The formation energy, mean nearest-neighbour distance and density of 14 crystals of space group R-3m that contain sulfur were calculated with VASP at the PBEsol level and are collected in the table. The mean atomic mass column is derived from the formula and is not a result of the runs.

```json
[
  {"crystal": "Pb5Se2S3", "formation energy (eV/atom)": -0.5455, "mean nearest-neighbour distance (Å)": 2.9822, "density (g/cm³)": 8.008, "mean atomic mass (u)": 129},
  {"crystal": "SrPb3Se2S2", "formation energy (eV/atom)": -0.9128, "mean nearest-neighbour distance (Å)": 3.0059, "density (g/cm³)": 7.036, "mean atomic mass (u)": 116},
  {"crystal": "Tl2CS", "formation energy (eV/atom)": 0.9082, "mean nearest-neighbour distance (Å)": 2.5858, "density (g/cm³)": 10.086, "mean atomic mass (u)": 113},
  {"crystal": "Ga3Pb2S2", "formation energy (eV/atom)": 0.0262, "mean nearest-neighbour distance (Å)": 2.8120, "density (g/cm³)": 7.455, "mean atomic mass (u)": 98},
  {"crystal": "Ge2Pb3S5", "formation energy (eV/atom)": -0.4132, "mean nearest-neighbour distance (Å)": 2.8000, "density (g/cm³)": 6.729, "mean atomic mass (u)": 93},
  {"crystal": "Zr2TeS3", "formation energy (eV/atom)": -1.3873, "mean nearest-neighbour distance (Å)": 2.6065, "density (g/cm³)": 4.625, "mean atomic mass (u)": 68},
  {"crystal": "BaMgS2", "formation energy (eV/atom)": -1.6634, "mean nearest-neighbour distance (Å)": 2.8079, "density (g/cm³)": 3.888, "mean atomic mass (u)": 56},
  {"crystal": "Cs2CdSeSO6", "formation energy (eV/atom)": -1.4782, "mean nearest-neighbour distance (Å)": 1.9669, "density (g/cm³)": 4.930, "mean atomic mass (u)": 53},
  {"crystal": "ZrTiS4", "formation energy (eV/atom)": -1.2002, "mean nearest-neighbour distance (Å)": 2.4828, "density (g/cm³)": 4.322, "mean atomic mass (u)": 45},
  {"crystal": "SrMgS2", "formation energy (eV/atom)": -1.7750, "mean nearest-neighbour distance (Å)": 2.7342, "density (g/cm³)": 3.362, "mean atomic mass (u)": 44},
  {"crystal": "ScCuS2", "formation energy (eV/atom)": -1.2049, "mean nearest-neighbour distance (Å)": 2.2209, "density (g/cm³)": 3.391, "mean atomic mass (u)": 43},
  {"crystal": "ZrSiS4", "formation energy (eV/atom)": -0.6370, "mean nearest-neighbour distance (Å)": 2.4419, "density (g/cm³)": 3.981, "mean atomic mass (u)": 41},
  {"crystal": "TiS", "formation energy (eV/atom)": -1.4878, "mean nearest-neighbour distance (Å)": 2.4046, "density (g/cm³)": 4.532, "mean atomic mass (u)": 40},
  {"crystal": "KScS2", "formation energy (eV/atom)": -1.8034, "mean nearest-neighbour distance (Å)": 2.7202, "density (g/cm³)": 2.756, "mean atomic mass (u)": 37}
]
```

Tl2CS has the highest density in the table (10.086 g/cm³), and KScS2 the lowest density (2.756 g/cm³). On the whole, the density is higher where the mean atomic mass is higher.

Compare BaMgS2 and TiS: 56 u against 40 u for the mean atomic mass, but 3.888 g/cm³ against 4.532 g/cm³ for the density, so the density of BaMgS2 is lower despite its higher mean atomic mass. More room per atom explains it: BaMgS2 has 24.1 Å³ and TiS only 14.6 Å³, so BaMgS2 is less dense in spite of its heavier atoms. Averaged over the 4 crystals that contain lead, the density is 7.307 g/cm³. For the others it is 4.587 g/cm³.